# Calculated band gaps for crystals of space group P-3m1 that contain selenium

This table lists the band gaps of 13 crystals of space group P-3m1 that contain selenium. The values were calculated with LDA in FLEUR. A relaxation with r2SCAN+D3(BJ) was done first. The calculations here use the resulting structures. Unlike the other values, the mean atomic mass is not a result of the calculations. It is taken from the formula.

| crystal | mean atomic mass (u) | band gap (eV) |
|---|---|---|
| BeSe | 44 | 2.80 |
| BSe | 45 | 1.63 |
| MoSeS | 69 | 0.58 |
| Mo2Se3S | 77 | 0.48 |
| WMoSe2S2 | 84 | 0.36 |
| GeSnSe4 | 85 | 0.00 |
| VSn3Se8 | 87 | 0.00 |
| GeSn3Se8 | 88 | 0.18 |
| WSeS | 98 | 0.77 |
| Sb4SeS | 100 | 0.00 |
| PtSnSe4 | 105 | 0.00 |
| HfTaSe4 | 113 | 0.00 |
| TaPtSe4 | 115 | 0.00 |

Most crystals with a larger band gap show a lower mean atomic mass. This does not have to hold for every pair. The trend does not hold for WSeS and WMoSe2S2. WSeS has a band gap of 0.77 eV, while WMoSe2S2 has 0.36 eV. However, WSeS has a mean atomic mass of 98 u, which is higher than the 84 u of WMoSe2S2.